### Density of states near the Fermi level and Debye temperature across crystals that contain indium

Table entries give the density of states near the Fermi level and Debye temperature for 13 crystals that contain indium. These values come from PBEsol calculations carried out in VASP.

| crystal | DOS within 0.2 eV of the Fermi level (states/eV per atom) | elastic Debye temperature (K) |
|---|---|---|
| AlIn2Sb3 (P-3m1) | 0.6 | 155.46 |
| In2Pd (antifluorite) | 0.4 | 214.74 |
| LiIn (CsCl type) | 0.3 | 257.63 |
| La3InC (Pm-3m) | 0.7 | 258.26 |
| Ga3InSb2As2 (P3m1) | 0.0 | 259.99 |
| InPt5P (P4/mmm) | 0.2 | 269.29 |
| InCuPt2 (P4/mmm) | 0.3 | 287.69 |
| InCu4Ag (F-43m) | 0.4 | 295.67 |
| Ti2In (P6_3/mmc) | 1.3 | 364.77 |
| Hf2InN (P6_3/mmc) | 0.4 | 365.65 |
| Al2InAsN2 (I-4m2) | 0.2 | 422.91 |
| Al2InPN2 (P3m1) | 0.1 | 467.45 |
| TiIn3N4 (Pm-3m) | 0.4 | 499.77 |

The Debye temperature ranges from 155.46 K for AlIn2Sb3 to 499.77 K for TiIn3N4. No clear trend connects the Debye temperature with the density of states near the Fermi level here. A mean Debye temperature of 438.94 K is found for the 4 crystals that contain nitrogen. The rest of the table gives a mean of 262.61 K.

These calculations say nothing about whether every crystal listed can be made. Some of the crystals exist only on paper.